This table holds volume per atom, density and formation energy of 11 crystals of four elements. None of it is measured. I calculated everything with PBE+D3(BJ) in VASP. The mean atomic mass is not computed. I derived it from the formula.

```
crystal,structure,volume per atom (Å³),density (g/cm³),mean atomic mass (u),formation energy (eV/atom)
ZrTiSeS3,P3m1,20.64,4.2,52.4,-1.4472
ZrHfTiSe6,R3,23.03,6.3,87.9,-1.2504
CuSbCl2F2,P4mm,17.80,4.6,49.0,-1.2430
CuP2HO6,R32,7.43,5.0,22.2,-1.0081
TiWSe2S2,P3m1,19.08,6.6,75.6,-0.9258
HfNbPtSe6,P3m1,21.98,7.9,104.5,-0.8131
ZrTi2SnTe8,C2/m,28.07,6.5,110.5,-0.5445
V2Pt2Se7S,P3m1,19.71,7.6,89.7,-0.5014
Ga2Sb2Te3S3,Cm,27.40,5.2,86.2,-0.3108
KGaSeS,P3m1,28.49,3.2,55.0,-0.2022
In4SbAs2P,Amm2,29.35,5.4,95.2,-0.1120
```

- The volume per atom is largest for In4SbAs2P, with 29.35 Å³, and smallest for CuP2HO6, with 7.43 Å³.
- Crystals with a higher formation energy mostly have a larger volume per atom too.
- CuP2HO6 and ZrTiSeS3 go against this. CuP2HO6 has the higher formation energy (−1.0081 eV/atom against −1.4472 eV/atom), yet its volume per atom is smaller: 7.43 Å³ against 20.64 Å³.